### Lattice parameter a, minimum optical phonon frequency and shear modulus of crystals of space group P-6m2 that contain nitrogen

The table below lists the lattice parameter a, minimum optical phonon frequency and shear modulus of 12 crystals of space group P-6m2 that contain nitrogen, calculated with r2SCAN in the unnamed code.

| crystal | a (Å) | min. optical phonon at Γ (cm⁻¹) | shear modulus (GPa) |
|---|---|---|---|
| TaMo3N4 | 2.871 | 124.16 | 236.5 |
| HfNb3C2N2 | 3.080 | 95.75 | 149.5 |
| VMo3N4 | 2.830 | 115.86 | 206.9 |
| NbMo3N4 | 2.872 | 129.93 | 229.2 |
| HfTaNb2N4 | 2.999 | 83.02 | 200.6 |
| ZrHf3N4 | 3.154 | 92.27 | 170.1 |
| Zr3HfN4 | 3.176 | 104.95 | 160.5 |
| Hf3MoN4 | 3.069 | 63.03 | 129.8 |
| Zr3MoN4 | 3.097 | 82.75 | 128.5 |
| VW2N3 | 2.830 | 105.25 | 216.2 |
| WN2 | 2.910 | 564.90 | 241.5 |
| Nb3MoN4 | 2.953 | 120.70 | 191.0 |

As a rule, though with exceptions, a crystal whose minimum optical phonon frequency is higher also has a higher shear modulus. Compare Zr3HfN4 with HfTaNb2N4. The former has the higher minimum optical phonon frequency, 104.95 cm⁻¹ against 83.02 cm⁻¹, but its shear modulus is lower, 160.5 GPa against 200.6 GPa. With a minimum optical phonon frequency of 104.95 cm⁻¹ for Zr3HfN4 and 105.25 cm⁻¹ for VW2N3, the two are close in this respect, whereas the shear modulus is 160.5 GPa for Zr3HfN4 and 216.2 GPa for VW2N3.